What follows is a table of 8 films with (001) faces with their band gap, surface energy and mean nearest-neighbour distance. None of the values is measured. All were calculated at the PBE level using SIESTA 5.4.2.

| crystal | crystal structure | film | band gap (eV) | surface energy (J/m²) | mean nearest-neighbour distance (Å) |
|---|---|---|---|---|---|
| W2Mo(001) | I4/mmm | 18.9 Å | 0.000 | 4.2 | 2.71 |
| MgO(001) | rock salt | 4.2 Å | 3.566 | 1.0 | 2.13 |
| Ba2SnO4(001) | I4/mmm | 13.3 Å | 2.276 | 0.6 | 2.29 |
| TiS2(001) | Fd-3m | 9.6 Å | 0.201 | 0.4 | 2.34 |
| CoNiSiGe(001) | P2_1 | 9.2 Å | 0.000 | 1.1 | 2.35 |
| Hf2Cu(001) | I4/mmm | 5.6 Å | 0.000 | 2.7 | 2.75 |
| TiO2(001) | P4_2/mnm | 8.9 Å | 2.429 | 1.1 | 1.81 |
| Ni4W(001) | I4/m | 5.3 Å | 0.000 | 3.1 | 2.47 |

The mean band gap is 2.757 eV for the 3 crystals that contain oxygen and 0.040 eV for all the others. On the whole, crystals with a larger mean nearest-neighbour distance have a smaller band gap, though there are exceptions. MgO(001) does not fit this tendency: its mean nearest-neighbour distance is larger than that of TiO2(001) (2.13 Å against 1.81 Å), yet its band gap is larger (3.566 eV against 2.429 eV).